Listed are 14 crystals that contain phosphorus. For each, Young's modulus, longitudinal speed of sound, transverse speed of sound and mean nearest-neighbour distance were calculated with GFN1-xTB, using tblite.

```
crystal              Young's modulus (GPa)  longitudinal speed of sound (km/s)  transverse speed of sound (km/s)  mean nearest-neighbour distance (Å)
Al2Ga4As5P (P1)                      80.22                                4.79                             2.653                                 2.42
Al2Ga2SbAs2P (Aem2)                  70.46                                4.78                             2.470                                 2.43
Ga6In2SbAsP6 (P1)                    82.67                                4.99                             2.661                                 2.44
Al6SbAsP4 (C222)                     78.37                                5.98                             3.134                                 2.40
In5As3P2 (R3m)                       48.24                                3.96                             1.825                                 2.60
Al4Ga2AsP5 (Cm)                      92.69                                6.16                             3.476                                 2.40
Al2Ga4SbAs3P2 (Cm)                   75.95                                4.83                             2.582                                 2.44
Al2In3P5 (Imm2)                      77.70                                5.36                             2.794                                 2.43
AlGa2In3P6 (Cm)                      82.86                                5.29                             2.810                                 2.44
B2PN (Amm2)                         199.98                               10.23                             5.441                                 1.57
Al5InP6 (Cm)                         86.03                                6.48                             3.514                                 2.41
In8AsP7 (R3)                         70.26                                4.40                             2.242                                 2.56
AlGaIn4P6 (P3m1)                     75.16                                5.09                             2.620                                 2.49
Ga2InP3 (P3m1)                       89.84                                5.36                             2.916                                 2.44
```

The largest value of mean nearest-neighbour distance belongs to In5As3P2 (2.60 Å), the smallest to B2PN (1.57 Å). A larger mean nearest-neighbour distance mostly goes with a lower transverse speed of sound. One exception: mean nearest-neighbour distance is 2.44 Å for Ga2InP3 and 2.42 Å for Al2Ga4As5P, while transverse speed of sound is 2.916 km/s for Ga2InP3 and 2.653 km/s for Al2Ga4As5P, so the transverse speed of sound of Ga2InP3 is higher despite its larger mean nearest-neighbour distance.